**Table of density of states near the Fermi level and defect formation energy for point defects in crystals that contain silicon**

Below are 10 point defects in crystals that contain silicon, each with its density of states near the Fermi level and defect formation energy as calculated with PBEsol in Quantum ESPRESSO.

```
crystal,crystal structure,defect,DOS within 0.4 eV of the Fermi level (states/eV per atom),defect formation energy (eV)
Co3NiSi8,Cmmm,"Co-on-Si antisite (next to 4 Co), cell of 24 atoms",0.36,1.3
MoSiC2,R3m,"C-on-Mo antisite, cell of 28 atoms",0.42,2.0
TaSiC2,P6_3mc,"C vacancy (next to 3 Si and 1 Ta), cell of 31 atoms",0.41,1.8
Si2Ge5C,P3m1,"C-on-Si antisite (next to 4 Ge), cell of 32 atoms",0.13,1.9
PdPtSi,Amm2,"Pt vacancy (4-fold site), cell of 26 atoms",0.22,1.3
Si3Ge2C,P3m1,"F interstitial, cell of 25 atoms",0.19,-3.1
Be4NiSi,F-43m,"Be-on-Ni antisite, cell of 24 atoms",0.24,2.1
ZnSiSbAs,R3m,"Zn interstitial, cell of 29 atoms",0.17,1.3
TiPd2WSi4,P4/mmm,"Ti-on-Pd antisite (next to 2 Pd, 8 Si and 4 W), cell of 32 atoms",0.59,0.7
Si5C3,Pm,"C vacancy (site 2 of 3), cell of 31 atoms",0.15,0.2
```

The defect formation energy ranges from −3.1 eV for the F interstitial in Si3Ge2C up to 2.1 eV for the Be-on-Ni antisite in Be4NiSi. Knowing the defect formation energy of a crystal in this table tells us little about its density of states near the Fermi level. Neutral defects only, with atoms exchanged with the pure elements.